### Table of minimum direct gaps for crystals of three elements

Calculations with TPSS in VASP gave the minimum direct gaps of 16 crystals of three elements shown in the table. All structures had been relaxed beforehand using PBEsol. Mean atomic mass is derived from the formula, not from the calculations.

| crystal | structure | minimum direct gap (eV) | mean atomic mass (u) |
|---|---|---|---|
| ZrHfO4 | P-4m2 | 4.6 | 55.62 |
| TaInO4 | P2/c | 4.0 | 59.96 |
| Si3Ge3N8 | R3 | 3.1 | 29.59 |
| Al4Bi2O9 | Pbam | 2.8 | 44.66 |
| PbZrO3 | P4mm | 2.7 | 69.28 |
| MgZn3O4 | P4/mmm | 2.6 | 35.56 |
| Sc2GaN3 | P-3m1 | 2.0 | 33.61 |
| AlBiO3 | cubic perovskite | 2.0 | 56.79 |
| Zn8Se3S5 | P3m1 | 1.7 | 57.52 |
| CaPbTe2 | R-3m | 1.6 | 125.62 |
| YbPbTe2 | R-3m | 1.5 | 158.86 |
| Ag2IBr | R3m | 1.3 | 105.64 |
| Cd2SeS | P3m1 | 0.9 | 83.96 |
| Ag5AsS4 | Cmc2_1 | 0.8 | 74.25 |
| AgSbSe2 | P3m1 | 0.5 | 96.89 |
| Pb4TeSe3 | R-3m | 0.4 | 149.16 |

Mean atomic mass and minimum direct gap tend to move in opposite directions across the table. The tendency does not hold for TaInO4 compared with Sc2GaN3. Although TaInO4 has the higher mean atomic mass (59.96 u, against 33.61 u for Sc2GaN3), its minimum direct gap of 4.0 eV is larger than the 2.0 eV of Sc2GaN3.